### Crystals of four elements: densities of states near the Fermi level

Collected here are 16 crystals of four elements together with their densities of states near the Fermi level, as calculated in GPAW 26.7.0 with PBE. The crystal structures had been relaxed beforehand with a different method, LDA. The mean atomic mass in the table is not a result of the calculations but follows directly from the formula.

```
crystal             DOS within 0.2 eV of the Fermi level (states/eV per atom)  mean atomic mass (u)
Ti3Co3Si2Ge (P-6)                                                       0.737                 49.91
FeCoRuSi (F-43m)                                                        0.527                 60.98
LuFeAsO (P4/nmm)                                                        0.465                 80.43
Ba2SbAsS6 (Fm-3m)                                                       0.438                 66.37
TaNbCrC3 (P3m1)                                                         0.430                 60.31
K2TaNbSe6 (P4/mmm)                                                      0.420                 82.59
NbSnPb2O6 (P4/mmm)                                                      0.374                 72.20
TiTaNbC3 (P3m1)                                                         0.306                 59.63
Li2Zn4PdPt (R-3m)                                                       0.296                 72.11
MnRh3B2C2 (P-6m2)                                                       0.281                 51.16
BaNbSO2 (P4/mmm)                                                        0.265                 58.86
La2TiRuO6 (P4/mmm)                                                      0.246                 52.28
InBiSeO2 (I4mm)                                                         0.150                 86.95
Si3GeSnC3 (Pm)                                                          0.096                 38.95
Ga3SbAsP (P3m1)                                                         0.021                 72.80
Si2Ge2SnC (Imm2)                                                        0.017                 55.36
```

Among these crystals, Si2Ge2SnC has the lowest density of states near the Fermi level, 0.017 states/eV per atom, and Ti3Co3Si2Ge the highest, 0.737 states/eV per atom. Knowing the density of states near the Fermi level of one of these crystals tells us little about its mean atomic mass. Averaged over the 3 crystals that contain tin, the density of states near the Fermi level comes to 0.162 states/eV per atom. For the remaining crystals the mean is 0.352 states/eV per atom.